Films that contain iron: net spin moment per atom and work function

Here we have 8 films that contain iron, and the table gives their net spin moment per atom and work function as we calculate them with LDA in the unnamed code.

| crystal | crystal structure | film | net moment per atom (μB) | work function (eV) |
|---|---|---|---|---|
| Li2FeNiO4(100) | I-4m2 | 3.9 Å | 0.37 | 4.769 |
| TiFe2(10-10) | P6_3/mmc | 11.9 Å | 0.48 | 4.355 |
| Fe3CoNiPt(11-20) | P3m1 | 7.9 Å | 1.75 | 5.289 |
| FeCo2Pt(010) | C2/m | 7.7 Å | 1.63 | 4.885 |
| NaFeO2(11-20) | R-3m | 5.7 Å | 0.54 | 3.458 |
| FeCoNi(010) | Imm2 | 5.2 Å | 1.69 | 5.105 |
| Fe3CoB2(110) | Fmm2 | 7.0 Å | 1.05 | 4.835 |
| FeCo2Pt3(11-20) | – | 8 Å, Fe at the surface | 1.29 | 5.158 |

The net spin moment per atom runs from 0.37 μB for Li2FeNiO4(100) up to 1.75 μB for Fe3CoNiPt(11-20). If we compare any two crystals, the one with the larger work function most often has the larger net spin moment per atom as well. Not every pair follows it. Li2FeNiO4(100) has a work function of 4.769 eV and NaFeO2(11-20) one of 3.458 eV, but the net spin moment per atom of Li2FeNiO4(100) is 0.37 μB, which is smaller than the 0.54 μB of NaFeO2(11-20). Among these crystals, 5 contain cobalt. Their net spin moment per atom averages 1.48 μB, compared with 0.46 μB for the others. The work function doesn't separate FeCo2Pt(010) from Fe3CoB2(110) (4.885 eV against 4.835 eV), but the net spin moment per atom does: 1.63 μB against 1.05 μB.